Minimum direct gap, electron affinity and ionisation energy of films with (100) faces

Here we look at 19 films with (100) faces. Their minimum direct gap, electron affinity and ionisation energy were calculated in VASP 6.6.1 with HSE03, and the table below shows the results. The crystal structures used here had been relaxed beforehand with PBE.

<table>
<tr><th>crystal</th><th>crystal structure</th><th>film</th><th>minimum direct gap (eV)</th><th>electron affinity (eV)</th><th>ionisation energy (eV)</th></tr>
<tr><td>HfTiO4(100)</td><td>I-4m2</td><td>3.9 Å</td><td>5.3</td><td>3.2</td><td>8.2</td></tr>
<tr><td>Li3AgBrCl3(100)</td><td>I4mm</td><td>5.2 Å</td><td>4.8</td><td>2.7</td><td>7.2</td></tr>
<tr><td>ZrTiO4(100)</td><td>I-4m2</td><td>7.8 Å</td><td>4.5</td><td>3.5</td><td>7.7</td></tr>
<tr><td>Zr3Hf2O10(100)</td><td>–</td><td>9 Å, Hf at the surface</td><td>4.4</td><td>1.7</td><td>5.9</td></tr>
<tr><td>TiO2(100)</td><td>C2/m</td><td>11.7 Å</td><td>4.3</td><td>4.3</td><td>8.4</td></tr>
<tr><td>SiGeO4(100)</td><td>Cmmm</td><td>12.3 Å</td><td>4.0</td><td>5.2</td><td>9.2</td></tr>
<tr><td>ZrO2(100)</td><td>P4_2/nmc</td><td>5.4 Å</td><td>3.9</td><td>1.9</td><td>5.7</td></tr>
<tr><td>NaBiS2(100)</td><td>Fdd2</td><td>8.1 Å</td><td>2.4</td><td>3.0</td><td>5.3</td></tr>
<tr><td>In3AsP2(100)</td><td>I-4m2</td><td>4.3 Å</td><td>2.2</td><td>3.4</td><td>5.5</td></tr>
<tr><td>Ga2SbP(100)</td><td>Pmn2_1</td><td>8.3 Å</td><td>2.0</td><td>3.7</td><td>5.4</td></tr>
<tr><td>Sc2GeTe2Se2(100)</td><td>Imm2</td><td>5.7 Å</td><td>1.6</td><td>3.8</td><td>5.0</td></tr>
<tr><td>Sc2GeTe4(100)</td><td>I-4m2</td><td>5.9 Å</td><td>1.6</td><td>3.9</td><td>5.2</td></tr>
<tr><td>SiGe(100)</td><td>Pmma</td><td>9.9 Å, H-capped</td><td>1.6</td><td>3.3</td><td>4.8</td></tr>
<tr><td>Sc2Al3GaN6(100)</td><td>C2/m</td><td>13.6 Å</td><td>1.5</td><td>2.7</td><td>4.2</td></tr>
<tr><td>CdBiS2Br(100)</td><td>C2/m</td><td>13.2 Å</td><td>1.4</td><td>4.2</td><td>5.5</td></tr>
<tr><td>Ga3Sb2As(100)</td><td>Imm2</td><td>8.6 Å</td><td>1.4</td><td>3.8</td><td>5.0</td></tr>
<tr><td>Pb3TeSe2(100)</td><td>Immm</td><td>9.6 Å</td><td>1.1</td><td>3.7</td><td>4.9</td></tr>
<tr><td>In3Sb2As(100)</td><td>I-4m2</td><td>6.9 Å</td><td>1.0</td><td>4.2</td><td>4.9</td></tr>
<tr><td>SrSnN2(100)</td><td>P4/nmm</td><td>8.0 Å</td><td>1.0</td><td>3.3</td><td>4.2</td></tr>
</table>

- Grouping the crystals gives the following means for the minimum direct gap: 4.4 eV for the 6 that contain oxygen, and 1.8 eV for the remainder.
- There is a general tendency in the table for the minimum direct gap to increase as the ionisation energy increases.
- Not every pair follows the trend. Compare SiGeO4(100) and Li3AgBrCl3(100): the ionisation energy is 9.2 eV for SiGeO4(100) and 7.2 eV for Li3AgBrCl3(100), while the minimum direct gap is 4.0 eV and 4.8 eV, so here the minimum direct gap is smaller for the crystal whose ionisation energy is higher.